## Calculated minimum direct gaps of crystals of three elements

This table gives calculated minimum direct gaps for 8 crystals of three elements. The calculations used LDA (VWN) and were run in FLEUR. The structures come from an earlier relaxation with r2SCAN. No calculation was needed for the mean atomic mass. It is fixed by each formula.

| crystal | structure | mean atomic mass (u) | minimum direct gap (eV) |
|---|---|---|---|
| AlBN2 | P3m1 | 16.45 | 5.211 |
| LiNbO3 | R3c | 29.57 | 3.590 |
| ZrTiO4 | I4_1md | 33.85 | 2.452 |
| AlIn2N3 | I-4m2 | 49.77 | 0.499 |
| NaAgCl2 | P3m1 | 50.44 | 1.739 |
| Mg3ZnTe4 | P-43m | 81.09 | 1.681 |
| Zn3HgTe4 | P3m1 | 113.39 | 0.153 |
| ZrPtGe | half-Heusler | 119.64 | 1.730 |

Of all entries, AlBN2 has the largest minimum direct gap (5.211 eV) and Zn3HgTe4 the smallest minimum direct gap (0.153 eV). Ordering the crystals by rising minimum direct gap puts them roughly in order of falling mean atomic mass. ZrPtGe and AlIn2N3 are an exception. ZrPtGe has a larger minimum direct gap than AlIn2N3 (1.730 eV and 0.499 eV), but a higher mean atomic mass (119.64 u and 49.77 u). NaAgCl2 and ZrPtGe have nearly the same minimum direct gap (1.739 eV and 1.730 eV) but clearly different mean atomic mass (50.44 u and 119.64 u).